### Electron affinity and ionisation energy of sheets that contain sulfur

Listed below are 17 sheets that contain sulfur together with their electron affinity and ionisation energy. These quantities were computed at the PBE0@PBE level, and GPAW 26.7.0 was used for all calculations. The atomic positions and cell parameters had been optimized with PBEsol before these calculations were performed.

```
crystal,electron affinity (eV),ionisation energy (eV)
SnS2,4.6,7.7
GaSBr,4.2,7.3
GaS,3.1,7.2
PtSnS4,4.3,7.1
Al4Ga2Se5S,3.3,6.8
Sn3SO6,2.8,6.6
Zr2Se3S,4.5,6.5
MoS2,3.5,6.4
WMoS4,3.3,6.4
WS2,3.1,6.3
CdS,3.8,6.1
NbSeSBr2,2.9,5.9
NbSeSCl2,2.9,5.9
NbSeSI2,2.9,5.9
TaNbSe2S2I4,2.9,5.8
TaSeSI2,2.9,5.7
GeSn2S3,2.6,5.2
```

The electron affinity ranges from 2.6 eV for GeSn2S3 to 4.6 eV for SnS2. On the whole, crystals with a larger electron affinity are found to have a higher ionisation energy. An exception is found for CdS and Sn3SO6. The electron affinity of CdS is larger (3.8 eV against 2.8 eV), yet its ionisation energy is lower (6.1 eV against 6.6 eV). Another deviation is observed for Zr2Se3S, whose electron affinity is larger than that of GaS (4.5 eV versus 3.1 eV). Nevertheless, the ionisation energy obtained for Zr2Se3S, 6.5 eV, is lower than the 7.2 eV found for GaS.